### Table of point defects in crystals that contain nitrogen with density of states near the Fermi level, distance to the site's neighbours and change in volume per atom

The following table holds calculated density of states near the Fermi level, distance to the site's neighbours and change in volume per atom for 10 point defects in crystals that contain nitrogen. VASP 6.6.1 was used with r2SCAN for all of them.

```
crystal,crystal structure,defect,DOS within 0.4 eV of the Fermi level (states/eV per atom),mean distance to neighbours (Å),change in volume (%)
TaWN2,P-6m2,25% O,0.28,2.448,12.833
HfTi4N5,R-3m,20% S,0.49,2.570,10.384
TiNbCN,R3m,25% Cl,0.41,2.435,6.695
ZrHf3N4,Pmmm,25% C,0.27,2.268,2.128
Hf4C3N,Pm-3m,6.25% Y,0.17,2.389,1.537
Hf2Ti3CN4,R-3m,16.7% Zr,0.36,2.271,0.365
Hf4CN3,Cmmm,6.25% Zr,0.25,2.304,0.343
TiNb7N8,Pmm2,7.14% Ta,0.27,2.195,-0.007
NbN,WC type,12.5% Ta,0.09,2.219,-0.049
Na3N,P6/mmm,8.33% O,0.06,2.502,-0.134
```

Crystals with a larger change in volume per atom mostly have a higher density of states near the Fermi level as well. An exception is Hf4C3N with 6.25% Y. Its change in volume per atom of 1.537 % is larger than the -0.007 % of TiNb7N8 with 7.14% Ta. Its density of states near the Fermi level of 0.17 states/eV per atom is lower than the 0.27 states/eV per atom of TiNb7N8 with 7.14% Ta. TaWN2 with 25% O and TiNbCN with 25% Cl also depart from the tendency: TaWN2 with 25% O has the larger change in volume per atom (12.833 % against 6.695 %), yet its density of states near the Fermi level is lower (0.28 states/eV per atom against 0.41 states/eV per atom).